PET-OMAD-S calculations in UPET give the mean nearest-neighbour distance, formation energy and shear modulus of the 10 crystals of three elements listed here.

```json
[
  {"crystal": "TaNbC2 (C2/c)", "mean nearest-neighbour distance (Å)": 2.208, "formation energy (eV/atom)": -0.6642, "shear modulus (GPa)": 145.0},
  {"crystal": "HfSi5N8 (F-43m)", "mean nearest-neighbour distance (Å)": 1.859, "formation energy (eV/atom)": -1.1068, "shear modulus (GPa)": 131.0},
  {"crystal": "MgMoN2 (P-6m2)", "mean nearest-neighbour distance (Å)": 2.105, "formation energy (eV/atom)": -0.6098, "shear modulus (GPa)": 96.3},
  {"crystal": "WSiAs (P4/nmm)", "mean nearest-neighbour distance (Å)": 2.558, "formation energy (eV/atom)": -0.1749, "shear modulus (GPa)": 75.2},
  {"crystal": "Ta3NbSe6 (Pm)", "mean nearest-neighbour distance (Å)": 2.564, "formation energy (eV/atom)": -0.8268, "shear modulus (GPa)": 45.3},
  {"crystal": "Ga8Sb3As5 (Cm)", "mean nearest-neighbour distance (Å)": 2.486, "formation energy (eV/atom)": -0.2179, "shear modulus (GPa)": 33.2},
  {"crystal": "Sr3PbSe4 (Pm-3m)", "mean nearest-neighbour distance (Å)": 3.088, "formation energy (eV/atom)": -1.6981, "shear modulus (GPa)": 25.3},
  {"crystal": "CaLaSn6 (P4/mmm)", "mean nearest-neighbour distance (Å)": 3.312, "formation energy (eV/atom)": -0.5197, "shear modulus (GPa)": 18.8},
  {"crystal": "Li4I3Cl (Pm-3m)", "mean nearest-neighbour distance (Å)": 2.872, "formation energy (eV/atom)": -1.4215, "shear modulus (GPa)": 15.7},
  {"crystal": "LiInTe2 (I-42d)", "mean nearest-neighbour distance (Å)": 2.743, "formation energy (eV/atom)": -0.5803, "shear modulus (GPa)": 11.9}
]
```

The highest shear modulus in the table belongs to TaNbC2, 145.0 GPa, the lowest to LiInTe2, 11.9 GPa. Shear modulus and mean nearest-neighbour distance tend to move in opposite directions, a higher shear modulus mostly paired with a smaller mean nearest-neighbour distance. Compare Sr3PbSe4 with LiInTe2: shear modulus 25.3 GPa against 11.9 GPa, mean nearest-neighbour distance 3.088 Å against 2.743 Å. The shear modulus of Sr3PbSe4 is higher, and still its mean nearest-neighbour distance is larger.